## The minimum direct gap, mean nearest-neighbour distance and density of crystals of three elements

In the following table I have gathered the minimum direct gap, mean nearest-neighbour distance and density of 16 crystals of three elements, which were obtained from PBEsol calculations carried out in GPAW. The column for mean atomic mass follows from the formula alone and is therefore not a calculated result.

```
crystal    structure  minimum direct gap (eV)  mean atomic mass (u)  mean nearest-neighbour distance (Å)  density (g/cm³)
Be3NF3         Pm-3m                      6.5                  14.0                                1.825             3.35
KBO2           Fd-3m                      5.8                  20.5                                1.825             3.37
RbK5Br6         C2/m                      4.3                  63.4                                3.256             2.94
Al3InO6           R3                      3.7                  29.2                                1.904             5.08
Mg4Cl5F3       P-43m                      3.4                  27.6                                2.519             2.73
LiAg2Br3        Cmmm                      2.6                  77.1                                2.793             5.72
LaH2F         P6/mmm                      2.3                  40.0                                2.351             3.87
Mg2TeSe          R3m                      1.7                  63.8                                2.627             3.58
Mg4Te3Se       P-6m2                      1.5                  69.9                                2.888             4.76
ScInN2           R3m                      1.3                  46.9                                2.101             5.28
Mg2Cd3Te5       Imm2                      1.3                 102.4                                2.789             5.06
BiSbS3            Cc                      0.9                  85.4                                2.554             5.91
Rb2Ni3S4        Fmmm                      0.9                  52.8                                2.445             4.06
HfSnO4        P4/mmm                      0.9                  60.2                                2.193             9.23
CuAgBr2         P3m1                      0.3                  82.8                                2.477             5.48
Zn3CdO4        P-43m                      0.2                  46.6                                2.004             6.07
```

There is a tendency in the table for a higher mean atomic mass to go together with a larger mean nearest-neighbour distance, even if not every crystal fits it. Not all crystals fit this pattern, as the case of BiSbS3 and RbK5Br6 shows: the mean atomic mass of BiSbS3 is higher (85.4 u against 63.4 u), while its mean nearest-neighbour distance is smaller (2.554 Å against 3.256 Å).